The table lists minimum direct gaps for 10 crystals of four elements, calculated with HSE06 in VASP. Prior to these calculations, all structures had been relaxed with r2SCAN. Unlike the other columns, the mean atomic mass does not come from the calculations but from the formula.

| crystal | mean atomic mass (u) | minimum direct gap (eV) |
|---|---|---|
| In4SbAs2P (P-42m) | 95 | 0.3 |
| HfTiSi2O8 (Pmmm) | 34 | 3.1 |
| Ba2ZrPbO6 (Fm-3m) | 67 | 3.9 |
| K2TaNbO6 (P4/mmm) | 45 | 3.3 |
| GaInAsP (Cm) | 73 | 1.2 |
| GaCuSiSe4 (I-4) | 68 | 2.6 |
| BaTiAl2O6 (R32) | 34 | 2.9 |
| CuAgSb2Se4 (Pmn2_1) | 91 | 1.3 |
| SrCaTi2O6 (P4/mmm) | 32 | 3.4 |
| Cs2LiVS4 (Fddd) | 56 | 2.6 |

Crystals with a higher mean atomic mass tend to have a smaller minimum direct gap. The tendency does not hold for Ba2ZrPbO6 compared with BaTiAl2O6. With mean atomic mass values of 67 u and 34 u, their minimum direct gaps are 3.9 eV and 2.9 eV, so the minimum direct gap of Ba2ZrPbO6 is larger. The minimum direct gap ranges from 0.3 eV for In4SbAs2P to 3.9 eV for Ba2ZrPbO6. The 5 crystals that contain oxygen have a mean minimum direct gap of 3.3 eV. For the others the mean is 1.6 eV.